**Crystals that contain sodium: elastic constant C44 and bulk modulus**

Here are elastic constant C44 and bulk modulus for 14 crystals that contain sodium. None of these are measured. They were calculated with PET-OMat-S in UPET. The mean atomic mass does not depend on the method. It follows from the formula.

| crystal | structure | C44 (GPa) | mean atomic mass (u) | bulk modulus (GPa) |
|---|---|---|---|---|
| Na2Be3S4 | P-6m2 | 6 | 22 | 37.19 |
| Na2Al2SiGe | P4mm | 23 | 33 | 38.19 |
| NaLiSe | half-Heusler | 7 | 36 | 27.32 |
| Na2FeCoAs2 | P-4m2 | 24 | 52 | 44.44 |
| Na2CoNiAs2 | P-4m2 | 21 | 52 | 42.58 |
| NaZnAs | P4/nmm | 20 | 54 | 34.27 |
| Na5Cd2As3 | I4/mmm | 20 | 56 | 29.93 |
| Na2PbPN | P4/mmm | 26 | 60 | 39.33 |
| NaAg3Cl4 | P-43m | 5 | 61 | 25.93 |
| NaGaSe2 | I-42d | 17 | 63 | 27.33 |
| KNaTe | P4/nmm | 9 | 63 | 16.29 |
| KNa2Bi | Heusler | 12 | 74 | 15.62 |
| NaBiSeS | R3m | 20 | 86 | 37.59 |
| NaAuSe | P4/nmm | 11 | 100 | 36.51 |

- Compare bulk modulus and elastic constant C44. In most cases, the crystal with the higher bulk modulus also has the higher elastic constant C44.
- The tendency does not hold for Na2Be3S4 and NaGaSe2. The bulk modulus is 37.19 GPa for Na2Be3S4 and 27.33 GPa for NaGaSe2. The elastic constant C44 is 6 GPa for Na2Be3S4 and 17 GPa for NaGaSe2, so lower for Na2Be3S4.
- NaLiSe and KNa2Bi are another exception. The bulk modulus of NaLiSe is higher, 27.32 GPa against 15.62 GPa. Yet its elastic constant C44 is lower: 7 GPa against 12 GPa.